### Summary of volume per atom and density for crystals that contain aluminium

Using SIESTA 5.4.2 with PBE+D3(BJ), we calculated the volume per atom and density of 7 crystals that contain aluminium. The table summarizes the values.

\begin{tabular}{lrr}
\hline
crystal & volume per atom (Å³) & density (g/cm³) \\
\hline
Al3GaP4 (P-43m) & 20.476 & 2.78 \\
Al3AsP2 (Imm2) & 21.267 & 2.83 \\
GaAlP2 (R3m) & 20.538 & 3.21 \\
GaAlP2 (P-4m2) & 20.537 & 3.21 \\
AlGa3Sb4 (Cm) & 29.353 & 5.11 \\
AlIn3As3N (P3m1) & 23.913 & 5.30 \\
AlGa2In3N6 (Cm) & 13.504 & 6.10 \\
\hline
\end{tabular}

In this table, the density and the volume per atom show no clear relation to each other. The relation used here is simple. Density is the mean atomic mass divided by the volume per atom, and with u and Å³ as units the conversion factor to g/cm³ is 1.6605.